**Values of density of states near the Fermi level and Fermi velocity for crystals of space group I4/mmm**

We calculated density of states near the Fermi level and Fermi velocity for 6 crystals of space group I4/mmm. The method was optB86b-vdW and the program was VASP 6.6.1. The results are collected in the table below. A different method, r2SCAN, was used to relax the structures first. One column needs no calculation at all. The mean atomic mass comes straight from the chemical formula.

```
crystal	DOS within 0.2 eV of the Fermi level (states/eV per atom)	mean Fermi velocity (×10⁵ m/s)	mean atomic mass (u)
Pd2W	0.7	1.90	132
TaPd2	0.5	3.98	131
ZrAu2	0.6	2.44	162
NbPd2	0.7	3.20	102
In	0.4	15.29	115
Pd2Mo	0.9	2.00	103
```

The highest Fermi velocity in this set belongs to In, and the lowest Fermi velocity belongs to Pd2W. Their values are 15.29 ×10⁵ m/s and 1.90 ×10⁵ m/s. Sorting the rows by Fermi velocity reveals a pattern. Crystals whose Fermi velocity is higher tend to have a density of states near the Fermi level that is lower, though not in every case. NbPd2 and ZrAu2 go against this tendency. NbPd2 has the higher Fermi velocity of the two (3.20 ×10⁵ m/s and 2.44 ×10⁵ m/s), but its density of states near the Fermi level of 0.7 states/eV per atom is higher than that of ZrAu2, which is 0.6 states/eV per atom.